Worked example: the Fermi velocities of crystals that contain silicon

Here we look at 12 crystals that contain silicon. Their Fermi velocities, as listed below, are results of calculations with PW91, performed in FLEUR. It should be mentioned that the crystal structures were taken from an earlier relaxation with PBE. We should point out that the mean atomic mass is simply obtained from the formula and was not calculated.

| crystal | structure | mean atomic mass (u) | mean Fermi velocity (×10⁵ m/s) |
|---|---|---|---|
| RuSi | NiAs type | 65 | 2.284 |
| Fe3Si | Fm-3m | 49 | 2.562 |
| FeCo2Si | Heusler | 50 | 2.711 |
| RuSi | rock salt | 65 | 3.197 |
| TaSiC2 | P3m1 | 58 | 3.222 |
| VSi | rock salt | 40 | 3.528 |
| MoSiC2 | P-4m2 | 37 | 3.818 |
| TaSiC2 | P-4m2 | 58 | 4.002 |
| PdSi | P4/nmm | 67 | 7.105 |
| Si2Sn | antifluorite | 58 | 10.481 |
| GaSi | I-4m2 | 49 | 11.189 |
| Si2Sn | I4/mmm | 58 | 11.753 |

The Fermi velocity ranges from 2.284 ×10⁵ m/s for RuSi (NiAs type) to 11.753 ×10⁵ m/s for Si2Sn (I4/mmm). For the crystals listed, mean atomic mass and Fermi velocity appear to be unrelated.